## Results for crystals that contain gallium: elastic constant C12 and effective electron mass

For 15 crystals that contain gallium we compute the elastic constant C12 and effective electron mass with PBE in CP2K. The table gives the values.

| crystal | C12 (GPa) | electron mass (mₑ) |
|---|---|---|
| LiGaS2 (R-3m) | 42.72 | 0.443 |
| GaBiO3 (R32) | 119.87 | 0.436 |
| LiGaS2 (R3m) | 50.89 | 0.374 |
| GaBP2 (P3m1) | 47.58 | 0.325 |
| SrLi3GaTe4 (P-43m) | 21.77 | 0.254 |
| GaAlN2 (P-4m2) | 45.60 | 0.240 |
| GaBPN (P3m1) | 69.26 | 0.222 |
| AlGaIn2O6 (R3) | 151.58 | 0.201 |
| AlGa3P4 (P-43m) | 55.06 | 0.192 |
| YGa2InN4 (P-42m) | 111.75 | 0.161 |
| YGaN2 (R3m) | 77.64 | 0.143 |
| GaInCdSe4 (I-4) | 22.18 | 0.121 |
| AlGaCu2Se4 (P-3m1) | 30.14 | 0.110 |
| ZnGaInTe4 (I-4) | 23.95 | 0.091 |
| GaCd2CuS4 (I-42m) | 49.35 | 0.089 |

For these crystals, knowing the effective electron mass tells us little about the elastic constant C12. The elastic constant C12 is highest for AlGaIn2O6, at 151.58 GPa, and lowest for SrLi3GaTe4, at 21.77 GPa. The effective electron mass barely separates LiGaS2 (R-3m) (0.443 mₑ) from GaBiO3 (0.436 mₑ), while the elastic constant C12 does: 42.72 GPa against 119.87 GPa.